## Results for films with (110) faces that contain ruthenium: mean nearest-neighbour distance, surface energy and work function

Using the unnamed code at the PBE level, we calculated the mean nearest-neighbour distance, surface energy and work function of 10 films with (110) faces that contain ruthenium. The results are tabulated below.

```
crystal           crystal structure    film  mean nearest-neighbour distance (Å)  surface energy (J/m²)  work function (eV)
AlRu(110)                 CsCl type   4.2 Å                                 2.58                   2.37               4.696
TiNbRu2(110)                 P4/mmm   4.3 Å                                 2.57                   2.14               4.292
NiRu3(110)                   Cmc2_1  13.5 Å                                 2.56                   2.98               4.755
NbRuSb(110)            half-Heusler   6.6 Å                                 2.60                   1.82               4.178
TaNbRu2(110)                 P4/mmm   8.7 Å                                 2.65                   2.36               4.629
CuAuPtRu(110)                  Pmm2   6.7 Å                                 2.64                   1.43               5.204
Al2CoRu(110)                Heusler  10.4 Å                                 2.52                   2.26               4.717
Fe2NiRu(110)                 P4/mmm   4.2 Å                                 2.45                   2.03               4.719
Al5NiPt2Ru2(110)               P4mm   6.5 Å                                 2.54                   1.54               4.714
RuMo(110)                 CsCl type   6.6 Å                                 2.62                   2.04               4.632
```

In this table, the work function and the surface energy show no clear relationship.